The table below lists the work function and density of states near the Fermi level of 8 films that contain molybdenum, all calculated with r2SCAN+rVV10 in VASP. Structural relaxation had been carried out beforehand with PBE, and these structures were used without change.

| crystal | crystal structure | film | work function (eV) | DOS within 0.2 eV of the Fermi level (states/eV per atom) |
|---|---|---|---|---|
| TiMo2(010) | Fmmm | 6.9 Å | 4.785 | 1.278 |
| W2Mo(100) | C2/m | 9.5 Å | 4.122 | 0.969 |
| Al4RuMo(100) | Cmmm | 9.1 Å | 4.462 | 0.816 |
| AlMo3(010) | Immm | 4.4 Å | 4.829 | 1.086 |
| Al5Mo(10-10) | P6_322 | 12.8 Å | 4.153 | 0.321 |
| WMoN2(100) | Imm2 | 7.2 Å | 4.558 | 0.569 |
| MoN(10-10) | P6_3/mmc | 12.4 Å | 4.895 | 0.500 |
| WMo(010) | Cmmm | 6.7 Å | 4.865 | 0.810 |

At one end of the range stands MoN(10-10), with a work function of 4.895 eV, and at the other W2Mo(100), with 4.122 eV. The density of states near the Fermi level does not follow the work function in any recognizable way across these crystals.